# Sheets that contain germanium, calculated layer spacing, density of states near the Fermi level and energy above the bulk

The table below lists the layer spacing, density of states near the Fermi level and energy above the bulk of 9 sheets that contain germanium, calculated with rev-vdW-DF2 in VASP.

| crystal | form | layer spacing (Å) | DOS within 0.2 eV of the Fermi level (states/eV per atom) | energy above the bulk (J/m²) |
|---|---|---|---|---|
| VGe2As | 2 layers | 6.6825 | 0.546 | 0.69 |
| ZnGeSb2 | 2 layers | 5.4660 | 0.368 | 0.60 |
| VInGeC | 2 layers | 8.2380 | 0.413 | 0.51 |
| GeTeSe | 3 layers | 6.3988 | 0.718 | 0.44 |
| MnGe2Te4 | 2 layers | 13.4492 | 0.474 | 0.44 |
| GaGeBiTe4 | 2 layers | 13.4775 | 0.253 | 0.38 |
| GeSe2 | 4 layers | 6.0990 | 0.302 | 0.33 |
| GeSnSe4 | 2 layers | 6.0093 | 0.212 | 0.32 |
| Ga2GePbTe2 | 2 layers | 11.8773 | 0.079 | 0.26 |

At the top of the range in energy above the bulk sits VGe2As with 0.69 J/m², and at the bottom Ga2GePbTe2 with 0.26 J/m². The density of states near the Fermi level and the energy above the bulk broadly follow each other in this table: where one is higher, the other is mostly higher. Compare GeTeSe and ZnGeSb2: GeTeSe has a higher density of states near the Fermi level, 0.718 states/eV per atom against 0.368 states/eV per atom, and still its energy above the bulk of 0.44 J/m² is lower than the 0.60 J/m² of ZnGeSb2.